### Young's modulus, volume per atom, elastic constant C33 and bulk modulus of crystals that contain oxygen

The table below gives calculated values of the Young's modulus, volume per atom, elastic constant C33 and bulk modulus for 12 crystals that contain oxygen. All calculations used SevenNet-l3i5 as implemented in SevenNet 0.13.0.

```
crystal     structure  Young's modulus (GPa)  volume per atom (Å³)  C33 (GPa)  bulk modulus (GPa)
Y2ScAlO6          R-3                  176.4                11.684      224.9                 141
Mg2ZrHfO6      P4/mmm                  173.6                13.808      332.2                 161
Ga2CO           P-6m2                  162.8                11.856      226.9                 166
CaTaNO2          P4mm                  115.7                13.548       77.9                 102
Sr2LaTaO6         R-3                  122.7                15.588      172.1                 116
Sc3GaO6           R-3                  181.6                11.999      198.3                 142
CuScO2           R-3m                  107.6                13.041      369.6                 130
CdCu2SnO4       P-3m1                   61.2                15.176      226.7                  94
Al2GaInO6       P-3m1                  224.6                10.570      315.9                 191
Sr2Fe2O5       P4/mmm                  142.6                13.284      199.4                 114
TiCd2SiO6      P4/mmm                  216.5                10.563      275.0                 208
MgPbSb4O12      P-31m                  124.3                13.684      107.7                  99
```

A higher bulk modulus mostly goes together with a smaller volume per atom. For Mg2ZrHfO6 and CuScO2, the trend does not hold: the bulk modulus is 161 GPa for Mg2ZrHfO6 and 130 GPa for CuScO2, whereas the volume per atom is 13.808 Å³ and 13.041 Å³, respectively, so the volume per atom of Mg2ZrHfO6 is larger. Likewise, Sr2LaTaO6 shows a higher bulk modulus than MgPbSb4O12 (116 GPa and 99 GPa, respectively) but a volume per atom that is larger (15.588 Å³ against 13.684 Å³). A mean volume per atom of 11.475 Å³ is found for the 3 crystals that contain gallium, and one of 13.375 Å³ for all others.